## Crystals that contain oxygen: band gaps

Calculations with RPBE in GPAW give the band gaps for the 10 crystals that contain oxygen in the table below. The atomic positions and cell shapes come from an earlier relaxation with PBEsol. The mean atomic mass column is read off the formula of each crystal and was not calculated.

\begin{tabular}{lrrr}
\hline
crystal & structure & mean atomic mass (u) & band gap (eV) \\
\hline
Ti2GeO & Cmmm & 46.1 & 0.00 \\
SiO2 & Pna2\_1 & 20.0 & 5.90 \\
RuSnPb2O6 & I4/m & 73.0 & 0.00 \\
HfFe2PbO6 & R32 & 59.3 & 0.00 \\
GeSnO4 & C2 & 42.6 & 2.81 \\
CdAgPO4 & Cmcm & 45.0 & 1.14 \\
Zr2HfTiO8 & Immm & 44.7 & 2.67 \\
ZrSi3O8 & P2/m & 25.3 & 1.39 \\
In2Au2Te3O3 & C2 & 105.4 & 0.00 \\
ZnO & P6\_3mc & 40.7 & 0.81 \\
\hline
\end{tabular}

If we compare two crystals, the one with the higher mean atomic mass will in most cases have the smaller band gap. GeSnO4 and ZrSi3O8 go against the tendency. Although the mean atomic mass of GeSnO4 is higher (42.6 u versus 25.3 u), its band gap is larger than that of ZrSi3O8 (2.81 eV versus 1.39 eV). A further exception is found for Zr2HfTiO8 and ZnO. The mean atomic mass of Zr2HfTiO8 is higher (44.7 u against 40.7 u), but its band gap of 2.67 eV is larger than the 0.81 eV of ZnO.